Calculated energy above the bulk and minimum direct gap of sheets that contain sulfur

Listed here are 15 sheets that contain sulfur with their energy above the bulk and minimum direct gap. The values come from calculations with PBE+D3(BJ), run in Quantum ESPRESSO 7.5.

| crystal | form | energy above the bulk (J/m²) | minimum direct gap (eV) |
|---|---|---|---|
| Bi3SbTe3S3 | 2 layers | 0.42 | 0.6 |
| GaTlS2 | single layer | 0.35 | 1.1 |
| Bi2Sb2Se3S3 | 2 layers | 0.41 | 0.4 |
| Cu2TeSe2S2 | single layer | 0.36 | 0.3 |
| GaIn2Se2S | 2 layers | 0.31 | 1.3 |
| SiSnSe2S2 | single layer | 0.35 | 0.7 |
| P2S3 | single layer | 0.30 | 2.2 |
| Al2SeS | 4 layers | 0.30 | 2.4 |
| Sb4SeS5 | 2 layers | 0.37 | 0.4 |
| HgSbS3 | 2 layers | 0.36 | 1.1 |
| Sb4Te4SeS | single layer | 0.45 | 1.0 |
| As4Se3S3 | 2 layers | 0.48 | 0.9 |
| Mg2SiSe6S | single layer | 0.34 | 0.8 |
| Sn4SeS7 | single layer | 0.33 | 1.4 |
| GeS2 | 3 layers | 0.33 | 1.4 |

In most cases, a crystal whose minimum direct gap is larger has a lower energy above the bulk. As4Se3S3 runs against this tendency: its minimum direct gap of 0.9 eV is larger than that of Cu2TeSe2S2 (0.3 eV), yet its energy above the bulk, 0.48 J/m², is higher than the 0.36 J/m² of Cu2TeSe2S2. The 5 crystals that contain antimony have a mean minimum direct gap of 0.7 eV. The others average 1.2 eV.